# Computed density of states near the Fermi level and Fermi velocity of crystals of two elements

Calculated density of states near the Fermi level and Fermi velocity for 11 crystals of two elements are given in the table. The calculations used LAK as implemented in VASP 6.6.1. The crystal structures had been relaxed with PBEsol before these calculations. The mean atomic mass requires no calculation beyond the formula itself.

```
crystal   structure  DOS within 0.2 eV of the Fermi level (states/eV per atom)  mean Fermi velocity (×10⁵ m/s)  mean atomic mass (u)
AlRh3         P-6m2                                                       1.12                            3.17                    84
NiRu3          Pmmm                                                       1.13                            4.02                    90
Cu2Ir        I4/mmm                                                       0.81                            4.06                   106
InPt3    Cu3Au type                                                       0.69                            4.33                   175
CuW          P4/nmm                                                       0.44                            4.38                   124
MoAs      NiAs type                                                       0.42                            6.01                    85
ScAu2        I4/mmm                                                       0.33                            6.24                   146
MoN       NiAs type                                                       0.43                            7.39                    55
TaB2         P6/mmm                                                       0.33                            9.08                    68
NaSn2          Fmmm                                                       0.40                            9.94                    87
In2Cu          C2/m                                                       0.31                           11.25                    98
```

There is a general tendency for the Fermi velocity to be lower in crystals whose density of states near the Fermi level is higher, with some departures. An exception is NaSn2: its density of states near the Fermi level (0.40 states/eV per atom) is higher than that of ScAu2 (0.33 states/eV per atom), yet its Fermi velocity (9.94 ×10⁵ m/s) is higher than that of ScAu2 (6.24 ×10⁵ m/s). The density of states near the Fermi level ranges from 0.31 states/eV per atom for In2Cu to 1.13 states/eV per atom for NiRu3.